**Calculated values for crystals that contain lithium, minimum direct gaps**

This memo covers 12 crystals that contain lithium. Their minimum direct gaps come from HSE06 calculations run in VASP and are given in the table that follows. Structural relaxation was done separately, with r2SCAN, ahead of the calculations reported here. The mean atomic mass in the table is not a calculated result. It follows directly from the formula.

| crystal | structure | minimum direct gap (eV) | mean atomic mass (u) |
|---|---|---|---|
| Li2GeO3 | Cmc2_1 | 5.68 | 22 |
| Li2SnO3 | Cmc2_1 | 3.76 | 30 |
| Li5PS4Cl2 | Amm2 | 4.04 | 22 |
| Li2ZrTeO6 | R3 | 5.11 | 33 |
| LiBiTe2 | R-3m | 1.62 | 118 |
| Li2ScBiS4 | C2/m | 2.77 | 50 |
| Li2HfTeO6 | R3 | 5.36 | 42 |
| Li2SiO3 | Cmc2_1 | 7.53 | 15 |
| Li2GeTe3 | Imm2 | 0.73 | 78 |
| Li2Cu2TeSe | P4mm | 1.77 | 58 |
| LiTa2AgS6 | R3 | 1.71 | 67 |
| LiTi2AlO6 | Pmm2 | 4.66 | 23 |

- In most rows, a larger minimum direct gap is paired with a lower mean atomic mass. Treat this as a tendency, not a rule.
- A counterexample: Li2HfTeO6 (minimum direct gap 5.36 eV, mean atomic mass 42 u) and Li5PS4Cl2 (minimum direct gap 4.04 eV, mean atomic mass 22 u). The minimum direct gap of Li2HfTeO6 is larger, yet its mean atomic mass is higher.
- For the 6 crystals that contain oxygen, the mean minimum direct gap comes to 5.35 eV. For all others it comes to 2.11 eV.